Band gap, effective hole mass and effective electron mass for a set of crystals that contain oxygen

The table lists band gap, effective hole mass and effective electron mass for 6 crystals that contain oxygen, calculated with GLLB-SC in GPAW. All structures were first relaxed with PBEsol and then used as input. Mean atomic mass is given for reference and is fixed by the formula of each crystal.

| crystal | structure | band gap (eV) | hole mass (mₑ) | electron mass (mₑ) | mean atomic mass (u) |
|---|---|---|---|---|---|
| BeO | wurtzite | 11.29 | 1.17 | 0.59 | 12.5 |
| CaTiO3 | Amm2 | 4.40 | 1.42 | 0.88 | 27.2 |
| KAlSiO4 | P6_3 | 8.65 | 2.67 | 0.54 | 22.6 |
| Ca4Sb2O | I4/mmm | 2.09 | 0.33 | 0.26 | 60.0 |
| SiGe3O8 | Immm | 4.34 | 1.43 | 0.33 | 31.2 |
| ZnO | wurtzite | 2.32 | 0.58 | 0.24 | 40.7 |

Without exception, ranking the entries by mean atomic mass reverses their ranking by band gap. The band gap ranges from 2.09 eV for Ca4Sb2O to 11.29 eV for BeO.